# Data memo: density and volume per atom of crystals of three elements

This table collects density and volume per atom for 11 crystals of three elements, all obtained from PBE calculations in VASP 6.6.1.

```
crystal	structure	density (g/cm³)	volume per atom (Å³)
Hf3CrF	Pm-3m	11.2	17.9
ZrTaS4	F-43m	6.7	16.6
Ti3TaSi8	C222	5.3	14.3
Ga3InP4	Cmmm	5.1	18.2
ZnBe3Se4	Cm	4.5	18.9
K3Ta2H9	P4/mmm	4.1	14.2
KSiSe3	P4/mbm	4.1	24.9
Sr3CuH2	P-6m2	3.0	30.0
TiClF	Cmmm	2.6	21.6
AlHCl4	P-6m2	2.0	23.8
K2Ca3Cl	P-4m2	1.4	45.0
```

K2Ca3Cl has the largest volume per atom in the table, 45.0 Å³, and K3Ta2H9 the smallest, 14.2 Å³. Crystals with a larger volume per atom mostly have a lower density.

One exception is Hf3CrF against K3Ta2H9: Hf3CrF has the larger volume per atom (17.9 Å³ against 14.2 Å³), yet its density is higher (11.2 g/cm³ against 4.1 g/cm³). The higher density of Hf3CrF compared with K3Ta2H9, despite a larger volume per atom, follows from heavier atoms: 121 u against 35 u on average. Density is the ratio of mean atomic mass to volume per atom. The 3 crystals that contain chlorine have a mean volume per atom of 30.1 Å³. The others average 19.4 Å³.